The table lists the elastic constant C12 and volume per atom of 6 crystals that contain zinc, which we calculate with r2SCAN+D3(BJ) in GPAW. Unlike the other columns, the mean atomic mass depends only on the formula.

```
crystal	mean atomic mass (u)	C12 (GPa)	volume per atom (Å³)
ZnCl2 (P4_2/nmc)	45.4	2.8	23.458
LiZnAs (half-Heusler)	49.1	35.6	16.779
Zn2SeS (P-4m2)	60.4	35.1	20.653
ZnSe (wurtzite)	72.2	52.2	22.205
ZnHgSe2 (P6_3mc)	106.0	45.3	25.514
Zn2AgAu (Heusler)	108.9	127.7	15.294
```

Where the elastic constant C12 is higher, the mean atomic mass is usually higher too. LiZnAs and Zn2SeS run against this tendency: LiZnAs has the higher elastic constant C12 of the two (35.6 GPa against 35.1 GPa), yet its mean atomic mass, 49.1 u, is lower than that of Zn2SeS, 60.4 u. The elastic constant C12 reaches its maximum for Zn2AgAu (127.7 GPa) and its minimum for ZnCl2 (2.8 GPa).